# Computed density and mean nearest-neighbour distance for crystals that contain vanadium

For 9 crystals that contain vanadium, the density and mean nearest-neighbour distance were calculated with HISS, using the unnamed plane-wave code. The results are given in the following table. The mean atomic mass required no calculation of the crystal and was obtained from the formula alone.

```
crystal,density (g/cm³),mean nearest-neighbour distance (Å),mean atomic mass (u)
NbVO4 (Pmn2_1),4.695,1.8844,34.64
VSi2 (Fddd),4.870,2.4233,35.70
LuScV2O8 (I-4m2),5.143,1.7682,37.48
V2WO6 (P4_2/mnm),6.697,1.9186,42.41
V3Co (Pm-3n),7.383,2.3508,52.94
V6SnSb (Pm-3),7.838,2.4994,68.27
Nb2V (I4/mmm),8.029,2.7043,78.92
TaVC2 (P4/mmm),10.744,2.1428,63.98
Ta2V (I4/mmm),13.872,2.7098,137.61
```

The mean nearest-neighbour distance and the mean atomic mass tended to rise together: where the mean nearest-neighbour distance was larger, the mean atomic mass was usually higher as well. This did not hold for VSi2 and V2WO6. The mean nearest-neighbour distance of VSi2, 2.4233 Å, exceeded that of V2WO6, 1.9186 Å, but the mean atomic mass of VSi2 was lower, at 35.70 u against 42.41 u. Among these crystals, LuScV2O8 had the smallest mean nearest-neighbour distance (1.7682 Å) and Ta2V the largest (2.7098 Å).